For 9 point defects in crystals that contain nickel, the distance to the site's neighbours and change in volume per atom were determined by calculation. The method was PBEsol and the code was the unnamed code.

| crystal | crystal structure | defect | mean distance to neighbours (Å) | change in volume (%) |
|---|---|---|---|---|
| In3Ni2 | P-3m1 | Pt-doped, cell of 30 atoms | 2.8029 | 1.4 |
| AlNi | CsCl type | In-doped, cell of 32 atoms | 2.6628 | 3.6 |
| NiPdGe2 | P2_1/m | 25% Ga | 2.5755 | −0.7 |
| FeNi3 | Cu3Au type | Cd-doped, cell of 32 atoms | 2.5667 | 2.5 |
| Ni3Si | Cu3Au type | Pt-doped, cell of 32 atoms | 2.5207 | 1.8 |
| Ni | fcc | Sc-doped, cell of 27 atoms | 2.5057 | 2.4 |
| NiSi2 | fluorite | Cu-doped, cell of 48 atoms | 2.4580 | −0.3 |
| ZnBe6Ni | R-3m | Fe-doped, cell of 32 atoms | 2.4322 | 1.2 |
| Ni3Pb2S2 | R-3m | Zn-doped, cell of 28 atoms | 2.2462 | 1.8 |

Comparison of the distance to the site's neighbours with the change in volume per atom reveals no consistent trend across these crystals. Values of the distance to the site's neighbours range from 2.2462 Å for Zn-doped Ni3Pb2S2 to 2.8029 Å for Pt-doped In3Ni2. The distance to the site's neighbours of NiPdGe2 with 25% Ga (2.5755 Å) is very close to that of Cd-doped FeNi3 (2.5667 Å), whereas their changes in volume per atom are distinctly different, at −0.7 % and 2.5 % respectively.